Calculated values of ionisation energy and electron affinity for 8 films with (11-20) faces are collected in the table. The calculations used PBEsol in GPAW. All structures come from an earlier relaxation with PBE, a different method.

```
crystal,crystal structure,film,ionisation energy (eV),electron affinity (eV)
BP(11-20),wurtzite,4.8 Å,5.764,5.621
GaInN2(11-20),R3m,10.2 Å,5.370,4.741
Ga2AsP(11-20),P3m1,5.9 Å,5.425,4.492
ScAlAs2(11-20),R-3m,7.6 Å,4.312,4.198
Bi(11-20),R-3m,6.9 Å,4.324,4.118
ZrTe(11-20),WC type,7.6 Å,3.859,3.819
GaInAs2(11-20),P3m1,4.2 Å,5.468,3.730
Be2Cd2TeS3(11-20),P3m1,5.9 Å,5.625,3.724
```

Comparing the ionisation energy with the electron affinity row by row gives no clear pattern. The ionisation energy is highest for BP(11-20) (5.764 eV) and lowest for ZrTe(11-20) (3.859 eV).